Minimum direct gap and formation energy in crystals of space group Pm, calculated values

For 10 crystals of space group Pm, the table gives the minimum direct gap and formation energy as calculated with PBEsol using GPAW. The column of mean atomic mass is taken from the formula of each crystal.

```
crystal        minimum direct gap (eV)  mean atomic mass (u)  formation energy (eV/atom)
MgHg3S4                          0.288                  94.3                     -0.5146
CdCu4HgSi2Se8                    0.164                  78.4                     -0.3224
Cs2GeSnCl6                       3.311                  67.0                     -1.4451
ZrHf2SnO8                        3.058                  57.9                     -3.0493
Ca2ZrSnO6                        3.058                  38.6                     -2.7427
HgSiH2O4                         1.245                  36.8                     -1.4097
Zr2SiGeO8                        2.311                  34.3                     -2.7488
Si5SnC6                          1.098                  27.6                     -0.0138
ZrTiSi2O8                        4.282                  26.9                     -2.9197
KNaH2O2                          2.881                  16.0                     -1.3189
```

Of the crystals listed, Si5SnC6 has the highest formation energy, at -0.0138 eV/atom, and ZrHf2SnO8 the lowest, at -3.0493 eV/atom. Crystals with a larger minimum direct gap tend to have a lower formation energy, though not in every case.

Compared with Zr2SiGeO8, Cs2GeSnCl6 has the larger minimum direct gap (3.311 eV against 2.311 eV) and still the higher formation energy (-1.4451 eV/atom against -2.7488 eV/atom). A mean formation energy of -2.8651 eV/atom holds for the 4 crystals that contain zirconium, and one of -0.8374 eV/atom for the others.